# Calculated ionisation energy and band gap of films with (110) faces

This table summarizes calculated values of ionisation energy and band gap for 9 films with (110) faces. Each value comes from PBE+D3, as implemented in SIESTA 5.4.2. The geometries were taken from an earlier relaxation with PBEsol.

```
crystal         crystal structure    film  ionisation energy (eV)  band gap (eV)
NaAgO(110)                 I4/mmm  13.2 Å                    3.81           1.51
MgZnO2(110)                P4/mmm   6.4 Å                    4.44           1.46
AlSb(110)             zinc blende  10.9 Å                    4.67           0.49
Ag3IBr2(110)               I4/mmm  11.6 Å                    5.22           1.32
AlAs(110)             zinc blende  10.0 Å                    5.23           0.77
Cs2InAgF6(110)              Fm-3m  12.7 Å                    5.79           2.26
CsSrCl3(110)                 Cmcm   4.1 Å                    6.16           4.53
LuPO4(110)               I4_1/amd   7.2 Å                    7.27           4.56
SiO2(110)                  rutile   5.9 Å                    8.14           3.96
```

The largest band gap in the table belongs to LuPO4(110) (4.56 eV), and the smallest to AlSb(110) (0.49 eV). In most cases, a crystal with a higher ionisation energy than another also has a larger band gap. Not every pair follows this pattern. Although AlAs(110) has a higher ionisation energy than NaAgO(110), 5.23 eV versus 3.81 eV, its band gap of 0.77 eV is smaller than that of NaAgO(110), which is 1.51 eV.